Calculations with Stillinger-Weber, performed in LAMMPS, provide the shear modulus, volume per atom and lattice parameter b of the 8 crystals of space group Cmm2 shown below.

| crystal | shear modulus (GPa) | volume per atom (Å³) | b (Å) |
|---|---|---|---|
| Zn6Cd2Te2SeS5 | 34.5 | 23.6 | 8.1220 |
| Zn3CdTeSe2S | 32.8 | 24.7 | 8.2310 |
| Zn3CdTe2S2 | 30.8 | 25.3 | 8.2670 |
| Zn3CdTe2Se2 | 28.6 | 26.8 | 8.4385 |
| ZnCd3Te2S2 | 27.8 | 27.7 | 8.5412 |
| Zn2Cd3Hg3Se8 | 25.9 | 26.6 | 8.4359 |
| ZnCd3Te2Se2 | 25.1 | 29.3 | 8.7062 |
| CdHg3Te2S2 | 18.5 | 29.1 | 8.5825 |

Ordered by lattice parameter b, the crystals appear in exactly the same sequence as when ordered by volume per atom.